Calculations with r2SCAN+D3(BJ) in the unnamed plane-wave code give the lattice parameter c, density and band gap of the 6 crystals of space group I-42d that contain selenium collected in the table. The mean atomic mass follows from the formula of each crystal and is not among the calculated results.

\begin{tabular}{lrrrr}
\hline
crystal & c (Å) & density (g/cm³) & band gap (eV) & mean atomic mass (u) \\
\hline
InAgSe2 & 11.80 & 5.7 & 0.4 & 95.16 \\
GaAgSe2 & 10.91 & 5.7 & 0.9 & 83.88 \\
GeSe2 & 9.63 & 4.7 & 1.8 & 76.86 \\
GaCuSe2 & 11.04 & 5.6 & 0.6 & 72.80 \\
SiSe2 & 9.18 & 4.0 & 2.8 & 62.01 \\
CuBSe2 & 9.62 & 5.8 & 1.7 & 58.07 \\
\hline
\end{tabular}

There is a tendency for lattice parameter c and band gap to run in opposite directions: a larger lattice parameter c generally comes with a smaller band gap. The tendency has exceptions. One is GeSe2, which has a larger lattice parameter c than CuBSe2 (9.63 Å against 9.62 Å) but a band gap of 1.8 eV, larger than the 1.7 eV of CuBSe2. Of all the crystals listed, InAgSe2 has the largest lattice parameter c (11.80 Å) and SiSe2 the smallest (9.18 Å).